The following table gives calculated mean nearest-neighbour distance, density of states near the Fermi level and work function for 17 films that contain selenium. The calculations used PBEsol and were carried out in GPAW 26.7.0.

```
crystal	crystal structure	film	mean nearest-neighbour distance (Å)	DOS within 0.2 eV of the Fermi level (states/eV per atom)	work function (eV)
Hf3Sn3Se2O10(010)	–	10 Å, Se at the surface	2.11	0.08	4.41
CdSe(110)	–	8 Å, Se at the surface	2.65	0.08	5.02
Cu2GeSe3(010)	Imm2	17.5 Å	2.35	0.14	4.79
AuSe(010)	–	8 Å, Au at the surface	2.49	0.28	5.00
PtTeSe(11-20)	P3m1	9.8 Å	2.50	0.29	4.74
Ta4GaSe8(001)	F-43m	15.5 Å	2.49	0.37	4.63
Ta2Se2O3(010)	–	13 Å, Se at the surface	2.11	0.38	4.40
TaInSe2(11-20)	P-6m2	6.8 Å	2.62	0.44	4.35
ScSe(001)	–	8 Å, Sc at the surface	2.61	0.53	3.04
CuSe2(100)	Pnnm	5.0 Å	2.36	0.58	5.09
Cu3Se2(100)	P-42_1m	9.4 Å	2.34	0.67	5.51
NbPSe(100)	Immm	5.1 Å	2.43	0.68	4.55
Au3SeS2(10-10)	–	10 Å, Se at the surface	2.40	0.81	5.40
ZnCuSe2(11-20)	R3m	3.9 Å	2.31	0.86	5.76
Cu2GeSe4(101)	I-42m	4.8 Å	2.29	0.90	5.65
V2SeS(100)	Pmmn	8.0 Å	2.29	1.09	4.32
TiSe(001)	Pnma	9.3 Å	2.50	1.40	4.05
```

No clear trend links density of states near the Fermi level to mean nearest-neighbour distance in this set of crystals.